### Crystals with the zinc-blende structure and their density, Poisson's ratio and estimated Vickers hardness

For 10 crystals with the zinc-blende structure, we calculated the density, Poisson's ratio and estimated Vickers hardness with PBE, running CP2K. Here is what came out.

| crystal | density (g/cm³) | Poisson's ratio | estimated Vickers hardness (GPa) |
|---|---|---|---|
| BN | 3.45 | 0.1136 | 57.6 |
| SiC | 3.18 | 0.1518 | 28.9 |
| GeSn | 5.25 | 0.2260 | 4.3 |
| GaAs | 5.01 | 0.2209 | 6.0 |
| AlN | 3.20 | 0.2343 | 18.4 |
| GaN | 5.84 | 0.2529 | 15.2 |
| InN | 6.55 | 0.3128 | 7.7 |
| BP | 2.95 | 0.1198 | 24.8 |
| BAs | 5.08 | 0.1327 | 18.9 |
| GaP | 3.99 | 0.2321 | 7.8 |

The density is highest for InN and lowest for BP, with values of 6.55 g/cm³ and 2.95 g/cm³. Where the density is higher, the estimated Vickers hardness is usually lower. Compare GaN with GaAs. The density is higher for GaN (5.84 g/cm³ against 5.01 g/cm³), but the estimated Vickers hardness of GaN is higher (15.2 GPa against 6.0 GPa). Along BN 3.45 g/cm³, AlN 3.20 g/cm³, GaN 5.84 g/cm³, InN 6.55 g/cm³, where only one element moves down its group, the density shows no steady trend.